Take 6 crystals of space group R-3c. Their band gap and net spin moment per atom, as listed below, were obtained from PBE calculations in VASP. All structures had already been relaxed with PBEsol. The values here were calculated on those structures. The mean atomic mass is not a calculated result. It follows directly from the formula. One thing to remember: band gaps from PBE are usually smaller than measured ones.

```
crystal	mean atomic mass (u)	band gap (eV)	net moment per atom (μB)
Fe3C	44.9	0.0	1.3
CrF3	27.2	1.2	0.8
CoCO3	23.8	0.3	0.6
ScTiO3	28.2	0.0	0.2
MnCO3	23.0	2.2	0.0
Cr2O3	30.4	1.6	0.0
```

Put the band gap next to the net spin moment per atom. Where the band gap is larger, the net spin moment per atom is mostly smaller. Compare CrF3 with ScTiO3. The band gap is 1.2 eV for CrF3 and 0.0 eV for ScTiO3. The net spin moment per atom is 0.8 μB for CrF3 and 0.2 μB for ScTiO3. So here the trend breaks, since the net spin moment per atom of CrF3 is larger.